# Worked example: maximum gap near the Fermi level, outward shift of the neighbours and maximum shift of a host atom of point defects in crystals that contain selenium

For this exercise we calculated the maximum gap near the Fermi level, outward shift of the neighbours and maximum shift of a host atom of 13 point defects in crystals that contain selenium with r2SCAN+D3(BJ), using the unnamed plane-wave code, and collected the results in the table.

| crystal | crystal structure | defect | max. gap near the Fermi level (eV) | mean outward shift of neighbours (Å) | max. shift of a host atom (Å) |
|---|---|---|---|---|---|
| NaLiAl2Se4 | C222_1 | Na vacancy, cell of 31 atoms | 3.27 | -0.11 | 0.40 |
| In8TeSe6S | P3m1 | S-on-Se antisite (site 4 of 6), cell of 48 atoms | 0.71 | -0.06 | 0.06 |
| Ga2TeSe | P6_3mc | Ga vacancy (next to 1 Ga and 3 Se), cell of 71 atoms | 0.69 | -0.40 | 0.96 |
| MoSe2 | P6_3/mmc | Mo vacancy, cell of 23 atoms | 0.28 | -0.04 | 0.04 |
| W2Mo3Se7S3 | Cm | S-on-Mo antisite (next to 6 Se), cell of 30 atoms | 0.32 | 0.06 | 0.15 |
| Al4Se3S | P3m1 | Se vacancy (site 1 of 3), cell of 31 atoms | 0.90 | -0.20 | 0.21 |
| Ga3InTe2Se2 | P3m1 | Te vacancy (next to 3 Ga), cell of 31 atoms | 0.21 | -0.20 | 0.21 |
| Bi2Sb2Te3Se3 | R3m | Sb vacancy (site 2 of 2), cell of 29 atoms | 0.64 | 0.02 | 0.19 |
| Mo2SeS3 | Pm | Se vacancy, cell of 35 atoms | 0.51 | -0.02 | 0.11 |
| Ga8Se5S3 | P3m1 | Se-on-S antisite (site 1 of 3), cell of 48 atoms | 1.56 | 0.06 | 0.06 |
| Ga3InSe2S2 | P3m1 | S-on-Se antisite (site 1 of 2), cell of 32 atoms | 1.48 | -0.03 | 0.03 |
| Zn2Cd2SeS3 | R3m | S vacancy (next to 4 Cd), cell of 31 atoms | 1.48 | -0.40 | 0.52 |
| Zn2SeS | P3m1 | S vacancy, cell of 35 atoms | 1.90 | -0.26 | 0.76 |

The 3 crystals that contain molybdenum have a mean outward shift of the neighbours of 0.00 Å, the others one of -0.16 Å. Crystals with a larger maximum shift of a host atom mostly have a smaller outward shift of the neighbours, although this is a tendency rather than a strict rule. Compare the S-on-Mo antisite in W2Mo3Se7S3 with the Mo vacancy in MoSe2. Although the S-on-Mo antisite in W2Mo3Se7S3 has the larger maximum shift of a host atom of the two (0.15 Å against 0.04 Å), its outward shift of the neighbours of 0.06 Å is larger than the -0.04 Å of the Mo vacancy in MoSe2. Another case that goes against the trend involves the Sb vacancy in Bi2Sb2Te3Se3 and the S-on-Se antisite in In8TeSe6S. Although the maximum shift of a host atom of the Sb vacancy in Bi2Sb2Te3Se3 (0.19 Å) is larger than that of the S-on-Se antisite in In8TeSe6S (0.06 Å), the outward shift of the neighbours of the Sb vacancy in Bi2Sb2Te3Se3 (0.02 Å) is larger than that of the S-on-Se antisite in In8TeSe6S (-0.06 Å).